For 13 crystals that contain bismuth, the table gives the minimum optical phonon frequency and Young's modulus as calculated with LDA using SIESTA.

\begin{tabular}{lrr}
\hline
crystal & min. optical phonon at Γ (cm⁻¹) & Young's modulus (GPa) \\
\hline
SiPbBiSb (R3m) & 23 & 40 \\
Zn2BiBr (R3m) & 23 & 21 \\
Ge2Bi2Se5 (P-3m1) & 33 & 86 \\
NaLi5Bi2 (P3m1) & 39 & 49 \\
Na6BiSb (P-6m2) & 40 & 33 \\
BiSbTe3 (P2/m) & 41 & 66 \\
Bi2Te2Se (R-3m) & 43 & 63 \\
Bi2Te2S (R-3m) & 43 & 61 \\
BiSbSe3 (R3m) & 53 & 75 \\
PbBiClO2 (Cmcm) & 73 & 66 \\
BaBiClO2 (Cmcm) & 77 & 57 \\
LiBiO3 (R3c) & 148 & 158 \\
NaBiO3 (R3c) & 152 & 137 \\
\hline
\end{tabular}

Where the minimum optical phonon frequency is higher, the Young's modulus is usually higher as well. Compared with Ge2Bi2Se5, BaBiClO2 has the higher minimum optical phonon frequency (77 cm⁻¹ against 33 cm⁻¹) and still the lower Young's modulus (57 GPa against 86 GPa).